**Calculated density of states near the Fermi level and work function of films with (100) faces**

The table below collects the density of states near the Fermi level and work function of 12 films with (100) faces, all of which were calculated with r2SCAN in VASP. The geometries were not relaxed anew here, but taken from an earlier relaxation with PBE.

```
crystal         crystal structure                     film  DOS within 0.2 eV of the Fermi level (states/eV per atom)  work function (eV)
Ir2B3(100)                   C2/m                    5.2 Å                                                        0.3                5.63
PdSi(100)                    Pnma                    8.4 Å                                                        0.3                4.88
PdSe2(100)                   Pa-3                   12.4 Å                                                        0.4                5.06
Al5Ni(100)                   C2/m                   13.3 Å                                                        0.4                4.15
NbSiAs(100)                P4/nmm                    7.0 Å                                                        0.5                4.48
Fe2As(100)                 P4/nmm                    5.5 Å                                                        0.5                4.68
LaAl3Au(100)                 I4mm                    8.8 Å                                                        0.6                4.08
TiSi2(100)                   Fddd                    6.0 Å                                                        0.6                4.01
TiSi(100)                    Cmmm                    7.3 Å                                                        0.6                3.92
Ir3Te4Se2(100)                  –  10 Å, Se at the surface                                                        0.7                5.28
ZrAl3(100)                 I4/mmm                    4.0 Å                                                        1.0                4.00
HfW(100)                     Cmmm                   11.7 Å                                                        1.1                3.75
```

Within this set, Ir2B3(100) has the largest work function, at 5.63 eV, whereas HfW(100) has the smallest work function, at 3.75 eV. The density of states near the Fermi level and the work function tend to run in opposite directions here: a higher density of states near the Fermi level usually goes together with a smaller work function. The comparison between Ir3Te4Se2(100) and Al5Ni(100) does not fit this picture. The density of states near the Fermi level of Ir3Te4Se2(100) is 0.7 states/eV per atom, higher than the 0.4 states/eV per atom of Al5Ni(100), but the work function of Ir3Te4Se2(100) is larger, at 5.28 eV compared with 4.15 eV. Taken as a group, the 3 crystals that contain aluminium show a mean work function of 4.08 eV, compared with 4.63 eV for the others.